This section collects the gap between filled and empty levels and maximum atomic spin moment of 11 point defects in crystals that contain silicon. Every value was obtained from HSE06 calculations carried out in the unnamed code. Structural relaxation had been carried out with PBE before the properties were calculated.

```
crystal,crystal structure,defect,gap between filled and empty levels (eV),max. spin moment of an atom (μB)
Si2GeO6,C2,"Si vacancy, cell of 35 atoms",2.75,0.84
TiSi2O6,C2,"F-doped, cell of 36 atoms",2.65,0.59
MgZnSi2N4,P2_1,"N vacancy (site 1 of 4), cell of 31 atoms",1.33,0.07
Si3GeO8,P2/m,"Bi-doped, cell of 48 atoms",1.21,0.16
Si2GeN4,I-42d,"N vacancy, cell of 27 atoms",0.83,0.10
LiSiNO,Pca2_1,"Cd-doped, cell of 32 atoms",0.62,0.10
Si3Ge3N8,Pm,"Si vacancy (site 1 of 3), cell of 27 atoms",0.60,0.47
ZrHfSi2O8,Pm,"Si vacancy (site 2 of 2), cell of 23 atoms",0.48,1.19
SiGeSn2O8,Cmm2,"Bi-doped, cell of 48 atoms",0.42,0.14
Ti3Si3N8,P-6,"B-doped, cell of 42 atoms",0.29,0.40
Ge2SiN4,Pm,"Al-doped, cell of 42 atoms",0.00,0.34
```

Within this set, the maximum atomic spin moment of a crystal gives little indication of its gap between filled and empty levels. The 6 crystals that contain nitrogen have a mean gap between filled and empty levels of 0.61 eV, while the mean for the remaining crystals is 1.50 eV. Of the crystals listed, the Si vacancy in Si2GeO6 has the largest gap between filled and empty levels (2.75 eV), while the smallest gap between filled and empty levels belongs to Al-doped Ge2SiN4 (0.00 eV).